The table lists elastic constant C11, density of states near the Fermi level and shear modulus for 17 crystals that contain yttrium, all computed with PBE in the unnamed plane-wave code.

```
crystal           structure  C11 (GPa)  DOS within 0.2 eV of the Fermi level (states/eV per atom)  shear modulus (GPa)
YMg               CsCl type      51.67                                                      1.283                   20
Y2Sc6CN               Fm-3m      97.79                                                      1.774                   23
YHg               CsCl type      87.45                                                      1.069                   26
YSe               rock salt     191.06                                                      0.522                   30
YZn               CsCl type      89.88                                                      1.143                   33
YScPb                I4/mmm      91.59                                                      1.335                   35
YCu               CsCl type     113.14                                                      0.587                   35
YHF            half-Heusler     123.24                                                      0.426                   36
YGa3             Cu3Au type     115.80                                                      0.408                   38
YScSn                I4/mmm      97.35                                                      1.303                   38
LiY2Si2              P4/mbm     101.77                                                      0.618                   48
YScGe                I4/mmm     117.66                                                      1.252                   48
YVO3       cubic perovskite     221.38                                                      0.658                   50
YTaGa6                 I4mm     150.82                                                      0.325                   53
Y2Al5In              I4/mmm     147.98                                                      0.370                   56
YFeO3      cubic perovskite     294.99                                                      0.505                   71
YNbBe2Si2             P-3m1     268.49                                                      0.211                  102
```

- YNbBe2Si2 tops the table in shear modulus with 102 GPa, while YMg sits at the bottom with 20 GPa.
- Crystals with a higher elastic constant C11 mostly have a higher shear modulus too.
- YSe breaks the pattern relative to LiY2Si2, with a higher elastic constant C11 (191.06 GPa vs 101.77 GPa) but a lower shear modulus (30 GPa vs 48 GPa).
- YScGe 48 GPa, YScSn 38 GPa, YScPb 35 GPa: the shear modulus decreases at each step down the group.